### Table of formation energy and elastic constant C12 for crystals of space group P4mm

The following table contains calculated formation energy and elastic constant C12 for 14 crystals of space group P4mm. The calculations were done with SevenNet-0 in SevenNet 0.13.0.

```
crystal     formation energy (eV/atom)  C12 (GPa)
NiIrSiGe                        -0.407      190.4
Al4NiRhIr2                      -0.914      192.8
MnFeNiPd                         0.070       38.7
TaCuW2                           0.054      236.3
Co2Cu4PtRu                       0.076      121.4
NaSnO3                          -1.220       39.3
ZrAlCuAg                        -0.206       89.2
ZrHfTi2N4                       -1.765      284.0
TiNbCu2                         -0.068      171.3
BaHfFe2Si2                      -0.398       43.3
Fe2Co3Cu3                        0.105      162.4
EuZrS2F2                        -2.542       60.6
ZrHfNi6B                        -0.491      167.3
MnAlInCu                        -0.069       72.5
```

Within this set, the elastic constant C12 and the formation energy vary without any evident connection.